## Computed effective hole mass and bulk modulus of crystals of space group P3m1 that contain carbon

All 7 crystals of space group P3m1 that contain carbon in the table were calculated in VASP with PBEsol, and the effective hole mass and bulk modulus given are the resulting values.

<table>
<tr><th>crystal</th><th>hole mass (mₑ)</th><th>bulk modulus (GPa)</th></tr>
<tr><td>Si3PbC4</td><td>0.585</td><td>179.50</td></tr>
<tr><td>Si5SnC6</td><td>0.612</td><td>201.38</td></tr>
<tr><td>CdSiCS</td><td>0.427</td><td>120.79</td></tr>
<tr><td>TiSi2C3</td><td>0.748</td><td>198.48</td></tr>
<tr><td>Si3GeC4</td><td>0.597</td><td>212.74</td></tr>
<tr><td>Ge2PbC3</td><td>0.253</td><td>145.84</td></tr>
<tr><td>Si4SnC5</td><td>0.600</td><td>197.73</td></tr>
</table>

On the whole, crystals with a higher bulk modulus also have a larger effective hole mass, though the trend is not strict. This does not hold for Si3GeC4 and TiSi2C3. The bulk modulus of Si3GeC4 is higher (212.74 GPa against 198.48 GPa), but its effective hole mass of 0.597 mₑ is smaller than the 0.748 mₑ of TiSi2C3. Of all the entries, TiSi2C3 comes out with the largest effective hole mass (0.748 mₑ) and Ge2PbC3 with the smallest effective hole mass (0.253 mₑ).